## Crystals that contain barium: minimum direct gaps

The table lists the minimum direct gaps of 9 crystals that contain barium, calculated with PBE in VASP. The crystal structures had been relaxed with r2SCAN beforehand. Mean atomic masses are obtained from the formulas, independently of any calculation.

```
crystal     structure  mean atomic mass (u)  minimum direct gap (eV)
Ba3Ti2SnO9       Cmm2                  51.4                    2.473
BaWO4          I4_1/a                  64.2                    4.678
Ba3In2O6       I4/mmm                  67.1                    1.533
Ba6SiGeO10      I-42m                  60.3                    3.371
Ba2TiPbO6      P4/mmm                  62.6                    1.260
BaZrHfPbO6       Pmmm                  71.0                    3.660
BaClF          P4/nmm                  63.9                    5.439
Ba2HfTiO6      P4/mmm                  59.7                    2.407
BaAu2O4        I4_1/a                  85.0                    1.578
```

Sorting by the minimum direct gap does not give any clear pattern in the mean atomic mass. It should be kept in mind that these calculations do not decide whether all of the crystals can be made, and that some exist only on paper.